**Comparison of band gap and ionisation energy across films that contain oxygen**

The following values of band gap and ionisation energy were computed for 6 films that contain oxygen. All calculations were performed with vdW-DF-C09 in SIESTA. The geometries were taken from an earlier relaxation carried out with HSE06.

```
crystal,crystal structure,film,band gap (eV),ionisation energy (eV)
Ba4P2O(110),Cmce,16.2 Å,1.310,1.809
Ca2PtO4(100),Pbam,5.7 Å,0.443,3.703
La2MgHfO6(11-20),R-3,11.4 Å,3.906,5.748
ZnGeO3(100),Pnma,7.6 Å,1.555,6.495
CaWO4(101),I4_1/a,4.7 Å,5.067,6.968
TiO2(110),Pbcn,7.0 Å,2.932,7.411
```

Crystals with a larger band gap are generally found to have a higher ionisation energy as well, although the trend is not followed in every case. If Ba4P2O(110) is compared with Ca2PtO4(100), the tendency is seen to be reversed. The band gap of Ba4P2O(110) (1.310 eV) is larger than that of Ca2PtO4(100) (0.443 eV), whereas its ionisation energy (1.809 eV) is lower than that of Ca2PtO4(100) (3.703 eV). The largest band gap in the table is found for CaWO4(101), at 5.067 eV, and the smallest band gap for Ca2PtO4(100), at 0.443 eV.